## Poisson's ratio, elastic constant C11, elastic constant C12 and Debye temperature for a set of crystals that contain silicon

The table lists the Poisson's ratio, elastic constant C11, elastic constant C12 and Debye temperature of 20 crystals that contain silicon, calculated with MACE-MPA-0 in MACE.

```
crystal         structure  Poisson's ratio  C11 (GPa)  C12 (GPa)  elastic Debye temperature (K)
RbScSiO4             P6_3             0.25      67.76      23.00                         352.86
Si2Sn               I-4m2             0.32     111.78      41.35                         315.23
Si7Ge8Sn            F-43m             0.28     106.12      52.06                         351.33
Si3P4               P-43m             0.28     109.16      55.29                         468.81
HfSiO4              F-43m             0.41     125.75      97.02                         298.22
Mg2SiO4            spinel             0.22     285.51      98.94                         871.14
TiWSi2Ge2            P4mm             0.21     230.19     104.31                         468.14
TaCoSi2Ge2            R3m             0.33     181.21     112.96                         355.93
Cu2Si               P-62m             0.38     188.33     116.75                         311.66
TiVSiC                R3m             0.31     277.04     120.60                         563.91
Ta2NbSiC2           P-3m1             0.34     298.33     120.98                         346.69
Si3SnC4             P-43m             0.23     279.61     123.37                         742.41
Ni3RuSi3Ge             R3             0.34     265.78     126.74                         435.41
Ni3IrSi8           P4/mmm             0.38     226.37     128.30                         389.87
WSiGe              P3_212             0.27     457.46     140.52                         478.89
TiTa2SiC2            I4mm             0.32     355.15     162.82                         406.88
TaNi2Si2           I4/mmm             0.37     184.09     164.64                         320.34
Ni2Ir3RuSi3          P3m1             0.41     260.13     186.71                         250.76
RuWSi        half-Heusler             0.37     353.84     225.85                         361.77
TaNbSiC            P4/mmm             0.29     351.32     241.30                         458.15
```

The highest Debye temperature belongs to Mg2SiO4 (871.14 K), the lowest Debye temperature to Ni2Ir3RuSi3 (250.76 K). Crystals with a higher Poisson's ratio mostly have a lower Debye temperature. Ni3IrSi8 and Si2Sn run against this tendency. Ni3IrSi8 has the higher Poisson's ratio, 0.38 against 0.32, but its Debye temperature, 389.87 K, is higher than the 315.23 K of Si2Sn. Ni3RuSi3Ge and Si7Ge8Sn deviate too: the higher Poisson's ratio belongs to Ni3RuSi3Ge (0.34, against 0.28 for Si7Ge8Sn), but so does the higher Debye temperature (435.41 K, against 351.33 K).